**Results for crystals of space group R3: elastic constant C13 and effective electron mass**

The table below lists elastic constant C13 and effective electron mass for 15 crystals of space group R3. All values were calculated at the PBEsol level with the unnamed plane-wave code.

```
crystal        C13 (GPa)  electron mass (mₑ)
Ga7As3P4              37                0.07
Zn6Se5S               39                0.11
AlGa5N6               95                0.20
AlIn3O6              111                0.21
ScGa5N6              111                0.21
MgZnGeSnO6            80                0.25
Si13Sn                43                0.26
ScAlGaInO6           121                0.34
LuAl2GaO6            109                0.36
LaAl2GaO6            102                0.37
PbSb2O6               21                1.04
ScAlBi2O6            110                1.11
La4Y2O9               87                1.11
SiBPN4               110                1.56
Li4TaNb2BiO12         75                2.37
```

In these data the effective electron mass is not a useful indicator of the elastic constant C13. A mean effective electron mass of 0.26 mₑ is found for the 6 crystals that contain gallium, and one of 0.89 mₑ for the rest.

Not all of these crystals are known to be obtainable, and calculations of this kind cannot settle this. Some exist only on paper.